Below, 8 crystals of space group Cm are listed together with their formation energy, mean nearest-neighbour distance and density, which were obtained from optB86b-vdW calculations in VASP. The mean atomic mass in the table is not a result of the calculations but follows from the formula.

```
crystal   formation energy (eV/atom)  mean nearest-neighbour distance (Å)  density (g/cm³)  mean atomic mass (u)
Bi2Te2Se                     -0.2618                               3.0327            7.513                 150.4
Bi2TeSe2                     -0.3295                               2.9508            7.487                 140.7
Bi4TeSe5                     -0.3535                               2.9337            7.457                 135.8
Ge7Pb3C2                      0.5558                               2.3337            6.836                  96.2
HfNbC                        -0.6024                               2.2158           10.460                  94.5
Si3Ge7C2                      0.3929                               2.2102            4.582                  51.4
B2AsP                        -0.2051                               1.9927            4.148                  31.9
B4AsP3                       -0.3144                               1.9745            3.581                  26.4
```

A tendency is seen for the mean atomic mass to rise with the density: a higher density mostly goes with a higher mean atomic mass. This tendency is not followed by HfNbC and Bi2TeSe2. Although HfNbC has the higher density (10.460 g/cm³, compared with 7.487 g/cm³ for Bi2TeSe2), its mean atomic mass of 94.5 u is lower than the 140.7 u of Bi2TeSe2. Bi2TeSe2 is the less dense of the two, although its atoms are heavier. This is explained by the room they take up: the volume per atom is 31.208 Å³ for Bi2TeSe2, against 14.998 Å³ for HfNbC. Since density is the mean atomic mass divided by the volume per atom, the larger volume outweighs the higher mass. The density ranges from 3.581 g/cm³ for B4AsP3 to 10.460 g/cm³ for HfNbC.